# Calculated longitudinal speed of sound, lattice parameter a, elastic constant C33 and elastic constant C44 of crystals of space group R3 that contain oxygen

Calculations with PET-OMat-S in UPET 0.3.1 give the longitudinal speed of sound, lattice parameter a, elastic constant C33 and elastic constant C44 of the 14 crystals of space group R3 that contain oxygen listed below.

```
crystal    longitudinal speed of sound (km/s)  a (Å)  C33 (GPa)  C44 (GPa)
Fe3SeO6                                   5.3   5.29      124.3      52.26
FeRuBi2O6                                 4.2   5.72      104.3      36.66
Li2WSnO6                                  6.3   5.20      246.2     101.64
Sc2FeBiO6                                 6.2   5.48      184.3      62.46
TiFe2BiO6                                 5.5   5.33      166.4      23.51
TiMnAl2O6                                 8.4   5.02      309.4      79.03
InFeBi2O6                                 4.3   5.77      125.6      38.44
LiNbTeO6                                  6.8   5.21      241.2     112.89
Li2HfMoO6                                 6.0   5.27      229.7      76.49
Ni3SeO6                                   6.8   5.06      252.3      74.11
LaFe2BiO6                                 5.3   5.64      155.8      58.45
LaScBi2O6                                 3.9   6.02      106.2      37.60
ScRuBi2O6                                 4.6   5.72      118.2      57.01
Al2RuBiO6                                 6.1   5.25      239.8      66.25
```

In general, the lattice parameter a is smaller where the longitudinal speed of sound is higher, though not in every case. Sc2FeBiO6 and Fe3SeO6 go against the tendency. With 6.2 km/s against 5.3 km/s, the longitudinal speed of sound of Sc2FeBiO6 is higher, while its lattice parameter a, 5.48 Å, is larger than that of Fe3SeO6, 5.29 Å.

LaScBi2O6 has the largest lattice parameter a in the table, 6.02 Å, and TiMnAl2O6 has the smallest, at 5.02 Å. A mean lattice parameter a of 5.62 Å holds for the 8 crystals that contain bismuth, against 5.17 Å for the rest.